# Results for films that contain boron: band gap and mean nearest-neighbour distance

For each of 7 films that contain boron, the workflow calculated the band gap and mean nearest-neighbour distance with LDA, using the unnamed code. The results are collected in the following table.

| crystal | crystal structure | film | band gap (eV) | mean nearest-neighbour distance (Å) |
|---|---|---|---|---|
| Al2InBSb4(11-20) | R3m | 6.3 Å | 0.0 | 2.4518 |
| Co2MoB4(001) | Immm | 6.2 Å | 0.0 | 1.9090 |
| YB6(111) | Pm-3m | 9.3 Å | 0.0 | 1.7774 |
| BP(11-20) | wurtzite | 9.5 Å | 1.1 | 1.8944 |
| BN(110) | zinc blende | 7.6 Å | 2.3 | 1.4987 |
| WB(110) | I4_1/amd | 5.5 Å | 0.0 | 2.0470 |
| Fe3CoB2(110) | Fmm2 | 5.3 Å | 0.0 | 2.0186 |

Looking at the mean nearest-neighbour distance column, Al2InBSb4(11-20) stands at the top with 2.4518 Å, whereas BN(110), at 1.4987 Å, has the smallest mean nearest-neighbour distance of the table. Comparing the columns shows that a smaller band gap mostly accompanies a larger mean nearest-neighbour distance, even if the pattern has exceptions. The comparison between BP(11-20) and YB6(111) departs from this pattern, since BP(11-20) has the larger mean nearest-neighbour distance, 1.8944 Å against 1.7774 Å, while its band gap is larger, 1.1 eV against 0.0 eV. With mean nearest-neighbour distance values of 1.9090 Å and 1.8944 Å, Co2MoB4(001) and BP(11-20) are close in this respect, but their band gap values of 0.0 eV and 1.1 eV set them clearly apart.